Recorded below are the outward shift of the neighbours and maximum shift of a host atom of 9 point defects in crystals that contain selenium. Every value was calculated with PET-MAD-S 1.6 using UPET.

| crystal | crystal structure | defect | mean outward shift of neighbours (Å) | max. shift of a host atom (Å) |
|---|---|---|---|---|
| Zn2TeSe | P-4m2 | Se-on-Te antisite, cell of 32 atoms | -0.13 | 0.127 |
| AlInCu2Se4 | I-4 | Al-on-Cu antisite (site 2 of 2), cell of 32 atoms | 0.02 | 0.156 |
| GeSe | R3m | Se-on-Ge antisite, cell of 32 atoms | 0.25 | 0.253 |
| SrHfSe6 | – | Hf-on-Sr antisite, sheet, cell of 32 atoms | -0.24 | 0.325 |
| Cd2SeS | R-3m | Se vacancy, cell of 27 atoms | 0.19 | 0.198 |
| PtSe2 | – | Pt vacancy, sheet, cell of 35 atoms | -0.11 | 0.573 |
| Bi3SbTe5Se | – | Te vacancy (site 5 of 5), sheet, cell of 19 atoms | -0.13 | 0.267 |
| Zr2CuSe4 | spinel | Cu vacancy, cell of 27 atoms | -0.02 | 0.067 |
| Ta2PdSe5 | – | Pd-on-Se antisite (next to 2 Pd and 2 Ta), sheet, cell of 32 atoms | 0.09 | 0.236 |

Of the crystals in the table, the Se-on-Ge antisite in GeSe has the largest outward shift of the neighbours, at 0.25 Å, and the Hf-on-Sr antisite in SrHfSe6 the smallest, at -0.24 Å. Whether the outward shift of the neighbours is high or low tells little about the maximum shift of a host atom of these crystals.